## Crystals with the Heusler structure: volume per atom and density

The table lists the volume per atom and density of 12 crystals with the Heusler structure. All values were calculated with PET-OMat-S in UPET.

```
crystal	volume per atom (Å³)	density (g/cm³)
MnNi2Hg	13.978	11.08
Ni2WSb	14.493	12.12
Mn2CdHg	18.203	9.64
Dy2NiIr	19.656	12.16
NbCo2Ag	13.833	9.56
V2RuMo	13.976	8.88
TaWMo2	16.365	14.12
VGaCo2	11.963	8.28
AgAu2Sn	19.831	12.99
LiErHg2	21.905	10.90
Ti2MnOs	14.133	10.01
MnAlCu2	12.991	6.68
```

The largest volume per atom belongs to LiErHg2 (21.905 Å³). The smallest volume per atom belongs to VGaCo2 (11.963 Å³). Crystals with a higher density mostly have a larger volume per atom as well. There are exceptions.

The trend does not hold for TaWMo2 and LiErHg2. Density: 14.12 g/cm³ for TaWMo2, 10.90 g/cm³ for LiErHg2. Volume per atom: 16.365 Å³ for TaWMo2, 21.905 Å³ for LiErHg2. So TaWMo2 has the higher density, but its volume per atom is smaller. The density follows from two numbers: the mean atomic mass and the volume per atom. Divide the mass in u by the volume in Å³. Then multiply by 1.6605 to get g/cm³. Ni2WSb and Dy2NiIr have nearly the same density (12.12 g/cm³ and 12.16 g/cm³). Their volume per atom differs clearly: 14.493 Å³ against 19.656 Å³.